Calculated values of ionisation energy, electron affinity, energy above the bulk and minimum direct gap for sheets that contain bromine

The following table gives calculated values of the ionisation energy, electron affinity, energy above the bulk and minimum direct gap for 7 sheets that contain bromine. All calculations were carried out with r2SCAN+D3(BJ) in the unnamed code.

\begin{tabular}{lrrrrr}
\hline
crystal & form & ionisation energy (eV) & electron affinity (eV) & energy above the bulk (J/m²) & minimum direct gap (eV) \\
\hline
Nb2SeS3Br4 & single layer & 5.8 & 4.16 & 0.26 & 1.7 \\
AuBr & single layer & 5.6 & 3.21 & 0.27 & 2.3 \\
IrBr3 & single layer & 6.0 & 3.90 & 0.24 & 2.2 \\
BiBrO & 3 layers & 7.4 & 4.80 & 0.32 & 2.9 \\
CaHBr & 2 layers & 7.2 & 2.48 & 0.30 & 4.7 \\
NbBr2O & single layer & 6.0 & 4.82 & 0.24 & 1.3 \\
CdBr2 & single layer & 7.6 & 3.60 & 0.19 & 4.0 \\
\hline
\end{tabular}

Where the minimum direct gap was larger, the electron affinity was mostly smaller. An exception was found in BiBrO and IrBr3. Although the minimum direct gap was larger for BiBrO (2.9 eV) than for IrBr3 (2.2 eV), the electron affinity of BiBrO was larger: 4.80 eV against 3.90 eV. Among the crystals of the table, NbBr2O had the largest electron affinity, at 4.82 eV, and CaHBr the smallest, at 2.48 eV.